Computed density, volume per atom and formation energy for crystals that contain chromium

The following table gives density, volume per atom and formation energy for 13 crystals that contain chromium. The values were obtained with r2SCAN+rVV10, as implemented in VASP. Unlike the other columns, the mean atomic mass requires no calculation beyond the formula.

| crystal | structure | density (g/cm³) | volume per atom (Å³) | formation energy (eV/atom) | mean atomic mass (u) |
|---|---|---|---|---|---|
| CrWO6 | Amm2 | 5.132 | 13.4 | -1.87 | 41.5 |
| Cr2SBr2O | Pmm2 | 4.271 | 20.2 | -1.34 | 52.0 |
| CrCu2Se4 | P-42m | 5.262 | 22.3 | -0.28 | 70.7 |
| Ta3V2CrC6 | P-6 | 9.824 | 10.8 | -0.04 | 64.1 |
| CrTeO6 | Amm2 | 4.446 | 12.9 | -1.16 | 34.4 |
| CrNi2Se4 | P-42m | 5.447 | 21.1 | -0.32 | 69.3 |
| Zn2CrSe4 | P-42m | 4.566 | 25.9 | -0.52 | 71.2 |
| VCrSe2S2 | P3m1 | 4.923 | 18.3 | -0.76 | 54.2 |
| TaCrSe2S2 | P3m1 | 6.531 | 19.3 | -0.78 | 75.8 |
| CrHg2O4 | C2/c | 7.638 | 16.1 | -1.16 | 73.9 |
| VCrO3 | R3c | 5.050 | 9.9 | -2.57 | 30.2 |
| Cr2AlC | P6_3/mmc | 5.478 | 10.8 | -0.09 | 35.7 |
| CrSiTe3 | R-3 | 5.486 | 28.0 | -0.32 | 92.6 |

- As a tendency, the mean atomic mass is higher for the crystals with a larger volume per atom.
- Cr2SBr2O does not follow this tendency: its volume per atom is larger than that of CrHg2O4 (20.2 Å³ compared with 16.1 Å³), yet its mean atomic mass is lower (52.0 u compared with 73.9 u).
- Averaged over the 5 crystals that contain selenium, the volume per atom is 21.4 Å³, compared with 15.3 Å³ for the rest.